# Calculated band gaps for crystals that contain chlorine

Below you will find band gaps of 6 crystals that contain chlorine. The numbers come from PBE0 calculations run in VASP. We did not relax the structures in this step. That had already been done with PBEsol. The mean atomic mass column is worked out from the formula and is not an output of the calculations.

| crystal | mean atomic mass (u) | band gap (eV) |
|---|---|---|
| Ca6As2Br3Cl3 (Pmmm) | 53 | 3.21 |
| Li6CdCl8 (Fm-3m) | 29 | 6.50 |
| Li3BrCl2 (I4/mmm) | 29 | 7.76 |
| Li5BrCl4 (R-3m) | 26 | 7.24 |
| CuAgCl2 (P-4m2) | 61 | 2.79 |
| Ca6As2Br3Cl3 (P-4m2) | 53 | 3.26 |

The band gap is largest for Li3BrCl2, at 7.76 eV, and smallest for CuAgCl2, at 2.79 eV. Sorting by mean atomic mass mostly sorts by band gap in reverse: crystals with a higher mean atomic mass generally show a smaller band gap. The trend breaks for Li3BrCl2 and Li5BrCl4. With 29 u against 26 u, the mean atomic mass of Li3BrCl2 is higher, while its band gap of 7.76 eV is larger than the 7.24 eV of Li5BrCl4. If we split the table, the 3 crystals that contain lithium come to 7.17 eV on average for band gap, and the remaining ones to 3.09 eV.